Films with (001) faces: surface energy and mean nearest-neighbour distance

The following table gives surface energy and mean nearest-neighbour distance for 13 films with (001) faces. These are calculated values, obtained with UPET 0.3.1 at the PET-MAD-S 1.6 level.

\begin{tabular}{lrrrr}
\hline
crystal & crystal structure & film & surface energy (J/m²) & mean nearest-neighbour distance (Å) \\
\hline
Au(001) & fcc & 10.2 Å & 1.08 & 2.90 \\
GaPt(001) & P2\_13 & 5.0 Å & 1.16 & 2.51 \\
HfO2(001) & P2\_1/c & 10.6 Å & 1.70 & 2.00 \\
ScN(001) & rock salt & 9.0 Å & 1.47 & 2.19 \\
PdSe2(001) & Pa-3 & 6.3 Å & 0.23 & 2.46 \\
ThGe2(001) & Cmcm & 7.9 Å & 0.97 & 2.75 \\
Al5Cu(001) & P2/m & 6.7 Å & 0.97 & 2.70 \\
ThRu2B2(001) & Fddd & 7.5 Å & 2.25 & 2.18 \\
TiSi2(001) & Cmcm & 7.1 Å & 1.86 & 2.46 \\
TiN(001) & rock salt & 4.3 Å & 1.53 & 2.06 \\
PbSe(001) & rock salt & 18.5 Å & 0.20 & 2.87 \\
ZrC(001) & rock salt & 9.4 Å & 1.83 & 2.30 \\
InAs(001) & rock salt & 14.1 Å & 0.40 & 2.79 \\
\hline
\end{tabular}

- The highest surface energy belongs to ThRu2B2(001) (2.25 J/m²) and the lowest to PbSe(001) (0.20 J/m²).
- The data suggest that the surface energy is generally lower for crystals with a larger mean nearest-neighbour distance.
- This does not hold for every pair. Au(001) has the larger mean nearest-neighbour distance (2.90 Å against 2.46 Å for PdSe2(001)), yet its surface energy is higher: 1.08 J/m² against 0.23 J/m².